# Table of density and volume per atom: crystals of three elements

The table gives density and volume per atom for 10 crystals of three elements, calculated with LDA in CP2K. Mean atomic masses come from the formulas, not from the calculations.

```
crystal,density (g/cm³),mean atomic mass (u),volume per atom (Å³)
AlInBi2 (R3m),6.910,140,33.6
LaSbTe4 (P-6m2),6.337,129,33.7
ZnPbSe2 (P-4m2),6.287,108,28.4
Zn3CdTe4 (P-43m),5.898,102,28.8
MoSnSe4 (P-6m2),6.758,88,21.7
InBAs2 (P-4m2),5.827,69,19.6
Al3Ga2As5 (C2),4.434,60,22.3
GeSnC2 (Cm),6.762,54,13.2
TiMoH (Cm),7.358,48,10.9
GaBN2 (P3m1),5.344,27,8.4
```

TiMoH has the highest density in the table, 7.358 g/cm³. The lowest belongs to Al3Ga2As5, with 4.434 g/cm³. The table shows no clear tendency connecting density with mean atomic mass.